### Calculated distance to the site's neighbours and change in volume per atom of germanium-doped crystals

This table holds the distance to the site's neighbours and change in volume per atom of 10 germanium-doped crystals. All values were computed in GPAW at the PBEsol level.

```
crystal      crystal structure                                                               defect  mean distance to neighbours (Å)  change in volume (%)
SnO2                  P4_2/mnm                                           Ge-doped, cell of 24 atoms                           1.9429                 -2.76
BP                        Imm2  Ge-doped, −1.2% biaxial strain in the (110) plane, cell of 32 atoms                           2.0418                  0.49
LiBeAs                  P4/nmm                                           Ge-doped, cell of 24 atoms                           2.3445                 -0.15
FeAs2                     Pnnm                                           Ge-doped, cell of 24 atoms                           2.4259                  0.27
VZn2BAs4                   I-4                                           Ge-doped, cell of 32 atoms                           2.4362                  3.05
AlGa2Sb2As                P3m1                                           Ge-doped, cell of 24 atoms                           2.4536                 -1.93
GaInAs2                  P-4m2                                           Ge-doped, cell of 32 atoms                           2.5120                 -0.40
Al3CuAs2Se2              P-4m2                                           Ge-doped, cell of 32 atoms                           2.5371                  0.81
Ga2InBAs4                   Pm                                           Ge-doped, cell of 32 atoms                           2.5558                  0.56
TiAl4Cu                 I4/mmm                                           Ge-doped, cell of 24 atoms                           2.6546                 -0.70
```

Sorted by distance to the site's neighbours, the crystals show no clear pattern in their changes in volume per atom.